Summary of computed Young's modulus, density and minimum optical phonon frequency for crystals of space group Imm2 that contain phosphorus

Calculations with GFN1-xTB, carried out in tblite, gave the Young's modulus, density and minimum optical phonon frequency of 9 crystals of space group Imm2 that contain phosphorus shown in the table.

```
crystal     Young's modulus (GPa)  density (g/cm³)  min. optical phonon at Γ (cm⁻¹)
In5AsP4                        62            4.777                             35.7
GaIn4AsP4                      65            4.692                             30.5
Al3GaInP5                      88            3.098                             58.0
Al5AsP3N                       89            2.702                             62.3
Al2GaAsP2                      91            3.301                             82.2
Al2Ga2InP5                     91            3.403                             55.9
Al5AsP4                        93            2.583                             74.9
Ga5AsP4                        95            3.994                             63.7
Al4GaP5                        95            2.553                             82.0
```

The Young's modulus tended to be higher where the minimum optical phonon frequency was higher, with some exceptions. The trend was broken by Al2GaAsP2 and Ga5AsP4: although the minimum optical phonon frequency was higher for Al2GaAsP2 (82.2 cm⁻¹) than for Ga5AsP4 (63.7 cm⁻¹), the Young's modulus of Al2GaAsP2 was lower, at 91 GPa against 95 GPa. Replacing one element by the next one down its group did not shift the Young's modulus in a consistent direction: Al5AsP4 93 GPa, Ga5AsP4 95 GPa, In5AsP4 62 GPa. The mean Young's modulus was 91 GPa among the 6 crystals that contain aluminium and 74 GPa among those that did not.